Below are 9 point defects in crystals that contain oxygen with their maximum atomic spin moment and gap between filled and empty levels. The values come from LDA+U calculations run in SIESTA. The crystal structures were relaxed beforehand with PBEsol.

| crystal | crystal structure | defect | max. spin moment of an atom (μB) | gap between filled and empty levels (eV) |
|---|---|---|---|---|
| Li2TaNbO6 | R3 | Hf-doped, cell of 40 atoms | 0.11 | 0.000 |
| YCuO2 | R-3m | Mg-doped, cell of 28 atoms | 0.23 | 0.000 |
| AlGaCu2O4 | C2/m | Al vacancy, +2.4% biaxial strain in the (10-10) plane, cell of 31 atoms | 0.32 | 0.000 |
| MgZnO2 | P3m1 | Cu-doped, cell of 32 atoms | 0.55 | 0.000 |
| ZrTi3O8 | P2 | N-doped, cell of 24 atoms | 0.63 | 0.534 |
| ScAlO3 | R3m | Ti-doped, cell of 35 atoms | 0.88 | 1.782 |
| Ti4Bi2O11 | C2/m | V-doped, cell of 34 atoms | 0.95 | 1.599 |
| Hf2SiGeO8 | I-4 | V-doped, cell of 24 atoms | 1.07 | 1.772 |
| Na2Mn3O7 | P-1 | H-doped, cell of 24 atoms | 3.54 | 0.687 |

H-doped Na2Mn3O7 has the largest maximum atomic spin moment in the table, 3.54 μB. The smallest maximum atomic spin moment belongs to Hf-doped Li2TaNbO6, at 0.11 μB. Crystals with a larger maximum atomic spin moment tend to have a larger gap between filled and empty levels as well. Not every crystal fits. H-doped Na2Mn3O7 has the larger maximum atomic spin moment (3.54 μB, against 0.88 μB for Ti-doped ScAlO3) but the smaller gap between filled and empty levels (0.687 eV, against 1.782 eV).